Listed below are outward shift of the neighbours, defect formation energy, maximum shift of a host atom and density of states near the Fermi level of 10 point defects in crystals that contain hafnium. Every value was calculated with r2SCAN using the unnamed code.

\begin{tabular}{lrrrrrr}
\hline
crystal & crystal structure & defect & mean outward shift of neighbours (Å) & defect formation energy (eV) & max. shift of a host atom (Å) & DOS within 0.4 eV of the Fermi level (states/eV per atom) \\
\hline
Hf3Ge2 & P4/mbm & Ge vacancy, cell of 29 atoms & 0.0 & 1.54 & 0.070 & 0.650 \\
Hf4TiC2N3 & R3m & Ti-on-Hf antisite (site 3 of 4), cell of 30 atoms & 0.0 & 0.25 & 0.090 & 0.235 \\
HfTi3CN3 & R3m & N vacancy (site 3 of 3), cell of 31 atoms & 0.1 & 3.08 & 0.082 & 0.359 \\
HfWN2 & P-6m2 & W-on-Hf antisite, cell of 36 atoms & 0.0 & 3.07 & 0.056 & 0.224 \\
Zr3HfCN3 & Amm2 & C vacancy, cell of 31 atoms & 0.1 & 2.24 & 0.114 & 0.295 \\
Zr2HfTiSi8 & Cm & Zr vacancy (site 2 of 2), cell of 35 atoms & -0.1 & 3.46 & 0.215 & 0.225 \\
Mg3HfNi8 & R3m & Ni vacancy (site 2 of 4), cell of 35 atoms & 0.0 & 1.58 & 0.032 & 0.852 \\
HfReSi & P-62m & Hf-on-Re antisite, cell of 27 atoms & 0.1 & 1.62 & 0.095 & 0.340 \\
HfMoCN & P3m1 & N-on-C antisite, cell of 36 atoms & 0.0 & -1.57 & 0.020 & 0.362 \\
Zr2HfTi3N6 & Cm & N vacancy (next to 1 Hf, 3 Ti and 2 Zr), cell of 35 atoms & 0.1 & 3.28 & 0.159 & 0.392 \\
\hline
\end{tabular}

The defect formation energy and the maximum shift of a host atom tend to rise together: a crystal whose defect formation energy is higher usually has a larger maximum shift of a host atom. The W-on-Hf antisite in HfWN2 runs against this: its defect formation energy is higher than that of the Ti-on-Hf antisite in Hf4TiC2N3 (3.07 eV against 0.25 eV), yet its maximum shift of a host atom, 0.056 Å, is smaller than the 0.090 Å of the Ti-on-Hf antisite in Hf4TiC2N3. The N vacancy in HfTi3CN3 and the C vacancy in Zr3HfCN3 also go against the tendency. The defect formation energy of the N vacancy in HfTi3CN3 is higher, 3.08 eV compared with 2.24 eV, but the maximum shift of a host atom of the N vacancy in HfTi3CN3 is smaller, 0.082 Å compared with 0.114 Å. Defect energies are given for neutral defects, with atoms exchanged with the pure elements.